# Calculated ionisation energy and surface energy for films that contain zirconium

We calculated ionisation energy and surface energy for 9 films that contain zirconium. The runs used PBEsol in VASP 6.6.1. Results are in the table.

```json
[
  {"crystal": "Cs2ZrI6(111)", "crystal structure": "Fm-3m", "film": "20.0 Å", "ionisation energy (eV)": 5.5, "surface energy (J/m²)": 0.056},
  {"crystal": "ZrTiO4(100)", "crystal structure": "C2/m", "film": "10.1 Å", "ionisation energy (eV)": 6.0, "surface energy (J/m²)": 1.182},
  {"crystal": "ZrZnO3(11-20)", "crystal structure": "R3c", "film": "10.6 Å", "ionisation energy (eV)": 6.8, "surface energy (J/m²)": 1.327},
  {"crystal": "ZrHfC2(10-10)", "crystal structure": "R-3m", "film": "3.8 Å", "ionisation energy (eV)": 3.6, "surface energy (J/m²)": 3.024},
  {"crystal": "Zr2HfS6(11-20)", "crystal structure": "P-3m1", "film": "4.7 Å", "ionisation energy (eV)": 5.1, "surface energy (J/m²)": 0.096},
  {"crystal": "ZrS2(001)", "crystal structure": "P2_1/c", "film": "12.4 Å", "ionisation energy (eV)": 5.4, "surface energy (J/m²)": 0.908},
  {"crystal": "Ba2ZrO4(100)", "crystal structure": "I4/mmm", "film": "6.3 Å", "ionisation energy (eV)": 3.7, "surface energy (J/m²)": 0.970},
  {"crystal": "ZrHfO4(100)", "crystal structure": "Pmmn", "film": "7.1 Å", "ionisation energy (eV)": 5.8, "surface energy (J/m²)": 1.143},
  {"crystal": "ZrNF(001)", "crystal structure": "P2_1/c", "film": "5.3 Å", "ionisation energy (eV)": 2.9, "surface energy (J/m²)": 2.094}
]
```

ZrHfC2(10-10) has the highest surface energy in the table, at 3.024 J/m². Cs2ZrI6(111) has the lowest, at 0.056 J/m². In this table the surface energy and the ionisation energy show no clear relation.